## Volume per atom, lattice parameter c, density and density of states near the Fermi level for crystals of the WC type

We start from a table of 8 crystals of the WC type. For each one it gives the volume per atom, lattice parameter c, density and density of states near the Fermi level, as calculated with r2SCAN+D3(BJ) in GPAW.

```
crystal  volume per atom (Å³)  c (Å)  density (g/cm³)  DOS within 0.2 eV of the Fermi level (states/eV per atom)
BN                       5.82   2.22              3.5                                                      0.200
SiC                      8.92   2.55              3.7                                                      0.262
GeC                     10.92   2.74              6.4                                                      0.342
ZnAl                    15.12   4.57              5.1                                                      0.319
AlAg                    16.12   4.37              6.9                                                      0.216
AlP                     16.38   3.01              2.9                                                      0.273
ZnCd                    17.50   4.72              8.4                                                      0.246
ZnHg                    19.20   4.18             11.5                                                      0.297
```

The density of states near the Fermi level ranges from 0.200 states/eV per atom for BN up to 0.342 states/eV per atom for GeC. For this set, the volume per atom and the density of states near the Fermi level appear to be unrelated. The volume per atom is 16.12 Å³ for AlAg and 16.38 Å³ for AlP, nearly the same. The density of states near the Fermi level, however, is 0.216 states/eV per atom for the first and 0.273 states/eV per atom for the second.